Results for films with (10-10) faces: mean nearest-neighbour distance, surface energy and density of states near the Fermi level

The table lists the mean nearest-neighbour distance, surface energy and density of states near the Fermi level of 8 films with (10-10) faces, calculated with PBE in VASP.

| crystal | crystal structure | film | mean nearest-neighbour distance (Å) | surface energy (J/m²) | DOS within 0.2 eV of the Fermi level (states/eV per atom) |
|---|---|---|---|---|---|
| CrGeTe2(10-10) | P-3m1 | 10.8 Å | 2.83 | 0.3 | 0.349 |
| SrMg2(10-10) | P6_3/mmc | 16.8 Å | 3.33 | 0.5 | 0.826 |
| MnBi(10-10) | NiAs type | 14.9 Å | 2.83 | 0.6 | 0.471 |
| Al2Si(10-10) | CdI2 type | 12.3 Å | 2.69 | 0.9 | 0.474 |
| Al(10-10) | P6_3/mmc | 9.9 Å | 2.83 | 0.9 | 0.437 |
| CoRh(10-10) | NiAs type | 6.9 Å | 2.52 | 1.9 | 1.405 |
| Zr2AlN(10-10) | P6_3/mmc | 11.3 Å | 2.40 | 2.2 | 0.663 |
| Ti2CN(10-10) | P-3m1 | 7.8 Å | 2.08 | 2.4 | 0.673 |

Crystals with a higher surface energy mostly had a smaller mean nearest-neighbour distance. SrMg2(10-10) and CrGeTe2(10-10) went against this tendency. SrMg2(10-10) had the higher surface energy (0.5 J/m² against 0.3 J/m²), yet its mean nearest-neighbour distance (3.33 Å) was larger than that of CrGeTe2(10-10) (2.83 Å). The highest surface energy in the table belonged to Ti2CN(10-10) (2.4 J/m²), the lowest to CrGeTe2(10-10) (0.3 J/m²).